We calculated the density of states near the Fermi level and work function of 6 films with (101) faces with vdW-DF2, using SIESTA 5.4.2, and collect the results here. Before these calculations, all structures had been relaxed with PBEsol.

```
crystal       crystal structure                    film  DOS within 0.2 eV of the Fermi level (states/eV per atom)  work function (eV)
CuO(101)               P4_2/mmc                   7.6 Å                                                        0.7                 5.7
Ni2B(101)                I4/mcm                   8.0 Å                                                        0.6                 4.9
TaNbIr2(101)                  –  9 Å, Ta at the surface                                                        0.8                 4.4
NbMnIr2(101)                  –  9 Å, Mn at the surface                                                        0.9                 4.3
NbIr(101)                     –  9 Å, Nb at the surface                                                        0.9                 4.3
NbVIr2(101)                   –   9 Å, V at the surface                                                        1.0                 4.3
```

Of all the crystals listed, NbVIr2(101) has the highest density of states near the Fermi level (1.0 states/eV per atom) and Ni2B(101) the lowest (0.6 states/eV per atom). On the whole, a higher density of states near the Fermi level goes with a smaller work function, but not in every case. One exception is CuO(101), with a density of states near the Fermi level of 0.7 states/eV per atom and a work function of 5.7 eV, compared with Ni2B(101), with a density of states near the Fermi level of 0.6 states/eV per atom and a work function of 4.9 eV. Its density of states near the Fermi level is higher, but its work function is larger.